**Calculated minimum direct gap, lattice parameter b and lattice parameter a of crystals of space group P-1 that contain oxygen**

Below are minimum direct gap, lattice parameter b and lattice parameter a for 8 crystals of space group P-1 that contain oxygen, as obtained from calculations with PBE in CP2K.

<table>
<tr><th>crystal</th><th>minimum direct gap (eV)</th><th>b (Å)</th><th>a (Å)</th></tr>
<tr><td>Zr7N4O8</td><td>2.90</td><td>6.258</td><td>6.190</td></tr>
<tr><td>K4SnO4</td><td>2.40</td><td>6.614</td><td>6.596</td></tr>
<tr><td>Rb4SnO4</td><td>2.13</td><td>6.937</td><td>6.937</td></tr>
<tr><td>ZrHfTi2O8</td><td>2.08</td><td>5.657</td><td>4.779</td></tr>
<tr><td>ZrTi2SiO8</td><td>1.44</td><td>5.462</td><td>4.630</td></tr>
<tr><td>ZrTi2GeO8</td><td>1.35</td><td>5.564</td><td>4.685</td></tr>
<tr><td>Zr7P4O8</td><td>0.86</td><td>6.732</td><td>6.515</td></tr>
<tr><td>Zr7As4O8</td><td>0.33</td><td>6.847</td><td>6.608</td></tr>
</table>

Where the lattice parameter a is larger, the lattice parameter b is usually larger too. Compared with Zr7P4O8, K4SnO4 has a larger lattice parameter a (6.596 Å against 6.515 Å) but a smaller lattice parameter b (6.614 Å against 6.732 Å), contrary to the tendency. The lattice parameter a ranges from 4.630 Å for ZrTi2SiO8 to 6.937 Å for Rb4SnO4.